Results for sheets that contain niobium: electron affinity, band gap and ionisation energy

We calculated electron affinity, band gap and ionisation energy for 9 sheets that contain niobium with PBEsol. GPAW 26.7.0 was used for all runs. The results are listed below.

| crystal | electron affinity (eV) | band gap (eV) | ionisation energy (eV) |
|---|---|---|---|
| NbSeSCl2 | 3.778 | 1.44 | 5.220 |
| NbSeSBr2 | 3.794 | 1.43 | 5.228 |
| NbSeSI2 | 3.825 | 1.35 | 5.170 |
| NbReSe4 | 4.083 | 1.29 | 5.369 |
| NbHgSeS2 | 4.642 | 1.35 | 5.989 |
| NaNbCl6 | 5.303 | 2.30 | 7.606 |
| NbAgCl6 | 5.308 | 1.29 | 6.598 |
| RbNbCl6 | 5.458 | 2.14 | 7.599 |
| Nb2MoSe3S3 | 5.584 | 0.17 | 5.752 |

The electron affinity ranges from 3.778 eV for NbSeSCl2 to 5.584 eV for Nb2MoSe3S3. Where the ionisation energy is higher, the electron affinity is mostly larger too. The tendency does not hold for NaNbCl6 and Nb2MoSe3S3. Here NaNbCl6 has the higher ionisation energy, 7.606 eV against 5.752 eV, but a smaller electron affinity, 5.303 eV against 5.584 eV. Mean electron affinity: 4.284 eV for the 6 crystals that contain selenium, 5.356 eV for the rest.